C/a ratios of crystals of two elements

Using the unnamed code, I obtained the c/a ratios of 13 crystals of two elements at the PBE level. These calculated values are listed in the table. Unlike the other columns, the mean atomic mass is not a result of the calculations but is fixed by the formula.

\begin{tabular}{lrrr}
\hline
crystal & structure & c/a & mean atomic mass (u) \\
\hline
WSi2 & I4/mmm & 2.44 & 80.00 \\
Li2O2 & P6\_3/mmc & 2.43 & 11.47 \\
BeS & P6\_422 & 2.26 & 20.54 \\
Mo2N & I4\_1/amd & 1.89 & 68.64 \\
RhN & NiAs type & 1.69 & 58.46 \\
BN & wurtzite & 1.65 & 12.41 \\
CdSe & wurtzite & 1.63 & 95.69 \\
Mg3Sb2 & P-3m1 & 1.58 & 63.29 \\
La2O3 & P-3m1 & 1.57 & 65.16 \\
NbSi2 & P6\_422 & 1.38 & 49.69 \\
HfB2 & P6/mmm & 1.11 & 66.70 \\
MgO & P4\_2/mnm & 0.59 & 20.15 \\
WTe2 & P4\_2/mnm & 0.55 & 146.35 \\
\hline
\end{tabular}

Knowing the mean atomic mass of a crystal here gives no clear indication of its c/a ratio. The c/a ratio ranges from 0.55 for WTe2 to 2.44 for WSi2.